This table holds calculated volume per atom and elastic constant C33 for 18 crystals that contain sulfur. The calculations used PET-OMAD-S and were run in UPET.

```
crystal,volume per atom (Å³),C33 (GPa)
Cd2Pb3Te2S3 (R3m),26.0,76
Zn3Te2S (I-4m2),24.9,78
Ge3SeS2 (P-3m1),19.8,96
KGaS2 (I-42d),24.8,25
ZrSiS (P4/nmm),16.6,216
Hg5Te2Se2S (R3m),30.4,76
Be5CdTe3S3 (P3m1),19.5,147
CdPb3S4 (R-3m),24.1,85
Pt2PbTeS2 (P-4m2),23.9,93
CuInS2 (I-42d),20.8,90
Hg3Te2S (P3m1),31.4,75
CsKS (P4/nmm),34.6,30
HfTi7S8 (P-6m2),14.6,330
Sr2MgWS6 (I4/m),21.4,112
Zr2Ge2SeS (P4mm),18.0,196
Mg3Zn3Se5S (P3m1),23.6,100
NaLiSc2S4 (P4/mmm),17.7,224
MgCd2TeS2 (P3m1),27.0,79
```

The elastic constant C33 and the volume per atom tend to move in opposite directions in this set. Hg5Te2Se2S does not follow this: its elastic constant C33 is higher than that of KGaS2 (76 GPa against 25 GPa), yet its volume per atom is larger (30.4 Å³ against 24.8 Å³). Crystals that contain tellurium (7 of them) average 26.2 Å³ in volume per atom, while the others average 21.5 Å³.